For 13 crystals of space group I4_1/amd, density and formation energy were computed. The method was MACE-MPA-0+D3(BJ), and the program was MACE. The table shows the results. Unlike the other values, the mean atomic mass is fixed by the formula.

| crystal | density (g/cm³) | formation energy (eV/atom) | mean atomic mass (u) |
|---|---|---|---|
| SnSiO4 | 5.40 | -2.3327 | 35 |
| BaCu2O2 | 6.04 | -1.4125 | 59 |
| LuPO4 | 6.54 | -3.3131 | 45 |
| GeO2 | 5.45 | -1.8130 | 35 |
| TaBO4 | 7.95 | -2.9046 | 43 |
| HfTiSe4 | 5.81 | -0.8587 | 90 |
| TiO2 | 3.82 | -3.2191 | 27 |
| SnO2 | 6.02 | -1.8344 | 50 |
| HfO2 | 8.29 | -3.7571 | 70 |
| NaLuO2 | 7.59 | -3.1205 | 57 |
| HfTiS4 | 4.50 | -1.2227 | 59 |
| SrLi4N2 | 2.58 | -0.5821 | 20 |
| CaLi4N2 | 1.87 | -0.6450 | 14 |

Where the formation energy is higher, the density is mostly lower. BaCu2O2 does not follow this. Its formation energy is higher than that of TiO2, -1.4125 eV/atom against -3.2191 eV/atom. Yet its density is higher: 6.04 g/cm³ against 3.82 g/cm³. SrLi4N2 has the highest formation energy in the table, -0.5821 eV/atom. The lowest formation energy belongs to HfO2, with -3.7571 eV/atom. The crystals that contain oxygen number 9. Their formation energy is -2.6341 eV/atom on average, against -0.8271 eV/atom for the others.